Crystals that contain selenium: formation energy, density and band gap

Here are 17 crystals that contain selenium with their formation energy, density and band gap, all calculated with WC in GPAW 26.7.0.

```
crystal,structure,formation energy (eV/atom),density (g/cm³),band gap (eV)
Mg6SeS5,P3m1,-1.4032,2.3,2.63
Mg3HgSe2S2,P3m1,-1.0309,4.1,1.11
Li2Ga2Se3S,C2,-0.9191,3.9,2.22
MgZnCdSe3,P3m1,-0.8023,4.8,0.95
Zn2SeS,Pmc2_1,-0.7421,4.8,1.61
Zn4TeSe2S,Pm,-0.6066,5.3,0.67
ZnCdSe2,P-4m2,-0.6061,5.6,0.70
GaInCdSe4,P222,-0.5538,5.4,0.82
TaSe4,P4/mcc,-0.5445,7.5,0.00
LiInSe,P4/mmm,-0.4857,4.5,0.00
Ga2TeSe2,I4_1md,-0.4747,5.0,1.56
RuTeSe,Pmn2_1,-0.4048,8.4,0.47
PbSe,CsCl type,-0.3337,9.4,0.00
HgPbSe,P4/nmm,-0.3297,9.8,0.00
SnSe,CsCl type,-0.2343,7.0,0.00
GeSe,CsCl type,0.0731,6.4,0.00
WSe3,ReO3 type,0.2376,5.9,0.00
```

Of the crystals in the table, 5 contain sulfur. Their mean band gap is 1.65 eV, against 0.38 eV for the others. Crystals with a higher formation energy mostly have a smaller band gap, though not without exception. Compare Ga2TeSe2 with Zn4TeSe2S. The formation energy is -0.4747 eV/atom for Ga2TeSe2 and -0.6066 eV/atom for Zn4TeSe2S. The band gap is 1.56 eV and 0.67 eV. So Ga2TeSe2 has the higher formation energy and yet the larger band gap.